### Mean nearest-neighbour distance and effective hole mass of crystals that contain tin

The rows hold 10 crystals that contain tin. Their mean nearest-neighbour distance and effective hole mass are calculated values, obtained with MS2 in GPAW. Mean atomic mass comes from the formula alone, not from the calculations.

| crystal | mean nearest-neighbour distance (Å) | mean atomic mass (u) | hole mass (mₑ) |
|---|---|---|---|
| SiGeSn2 (P-4m2) | 2.6145 | 85 | 0.1 |
| SiSn (zinc blende) | 2.6006 | 73 | 0.1 |
| SiSn (wurtzite) | 2.5968 | 73 | 0.2 |
| TiNiSn (half-Heusler) | 2.5444 | 75 | 0.9 |
| GeSnSe4 (I-4) | 2.3948 | 85 | 0.5 |
| HfSnO3 (cubic perovskite) | 2.2272 | 69 | 0.4 |
| SnC (zinc blende) | 2.1806 | 65 | 0.2 |
| SnC (P6_3mc) | 2.1796 | 65 | 0.2 |
| HfSnO4 (P-4m2) | 2.0403 | 60 | 1.5 |
| SiGe2SnO8 (P-1) | 1.8472 | 35 | 1.4 |

Of the crystals, 3 contain oxygen. Their mean effective hole mass is 1.1 mₑ, against 0.3 mₑ for the others. Effective hole mass and mean nearest-neighbour distance run in opposite directions, as a rule. A larger effective hole mass mostly comes with a smaller mean nearest-neighbour distance. Exceptions exist. Take TiNiSn: its effective hole mass, 0.9 mₑ, is larger than that of SnC (P6_3mc), 0.2 mₑ. Yet its mean nearest-neighbour distance, 2.5444 Å, is larger than that of SnC (P6_3mc), 2.1796 Å.